Elastic constant C33 and formation energy of crystals that contain nickel

We list below the elastic constant C33 and formation energy of 8 crystals that contain nickel. None of these numbers is measured: all come from PET-OMat-S calculations run in UPET 0.3.1.

| crystal | C33 (GPa) | formation energy (eV/atom) |
|---|---|---|
| CoNiRu (P3m1) | 372 | 0.16 |
| NbNiCu2 (F-43m) | 173 | 0.02 |
| Ni2Cu3AgSn2 (R3m) | 185 | 0.01 |
| Fe4Ni2Pt (R-3m) | 312 | 0.01 |
| MnFeCo2Ni4 (P-4m2) | 225 | -0.06 |
| Ni3PtGe4 (P4/mmm) | 126 | -0.07 |
| NiCuSbAs (P3m1) | 150 | -0.12 |
| Al4Ni2AgRh (P4/mmm) | 165 | -0.55 |

The formation energy is highest for CoNiRu, at 0.16 eV/atom, and lowest for Al4Ni2AgRh, at -0.55 eV/atom. There is a tendency for the formation energy and the elastic constant C33 to rise together: crystals with a higher formation energy usually have a higher elastic constant C33. NbNiCu2 and MnFeCo2Ni4 go against the tendency. Although the formation energy of NbNiCu2 is higher (0.02 eV/atom versus -0.06 eV/atom), its elastic constant C33 is lower than that of MnFeCo2Ni4 (173 GPa versus 225 GPa). The same kind of exception appears with Ni3PtGe4 and Al4Ni2AgRh. Here Ni3PtGe4 is the one with the higher formation energy, -0.07 eV/atom as opposed to -0.55 eV/atom, yet the elastic constant C33 of Ni3PtGe4, 126 GPa, is lower than the 165 GPa found for Al4Ni2AgRh.